### Table of volume per atom and density for a set of elemental crystals

The following table gives calculated values for 9 elemental crystals. The volume per atom and density were computed with LDA, and all runs were performed with VASP 6.6.1.

| crystal | volume per atom (Å³) | density (g/cm³) |
|---|---|---|
| Ir (P6/mmm) | 14.36 | 22.23 |
| W (Pm-3m) | 17.55 | 17.39 |
| Pd (hcp) | 14.25 | 12.40 |
| Te (fcc) | 26.45 | 8.01 |
| Sn (bcc) | 25.40 | 7.76 |
| In (bcc) | 24.90 | 7.66 |
| Sn (I4/mmm) | 25.80 | 7.64 |
| Si (C2/m) | 20.44 | 2.28 |
| K (P6_3/mmc) | 64.64 | 1.00 |

At the upper end of the range, K reaches a volume per atom of 64.64 Å³. At the lower end stands Pd, with 14.25 Å³. The table shows a tendency for the density to decrease as the volume per atom increases, though not without exceptions. The comparison of Te with Si runs against this tendency. Although the volume per atom of Te is larger, at 26.45 Å³ compared with 20.44 Å³, its density of 8.01 g/cm³ is higher than the 2.28 g/cm³ of Si. Although Te has the larger volume per atom, it is the denser of the two because its atoms are heavier on average, at 127.60 u against 28.09 u for Si. For Ir and Pd, the volumes per atom agree closely, at 14.36 Å³ and 14.25 Å³, whereas the densities, 22.23 g/cm³ and 12.40 g/cm³, are clearly distinct.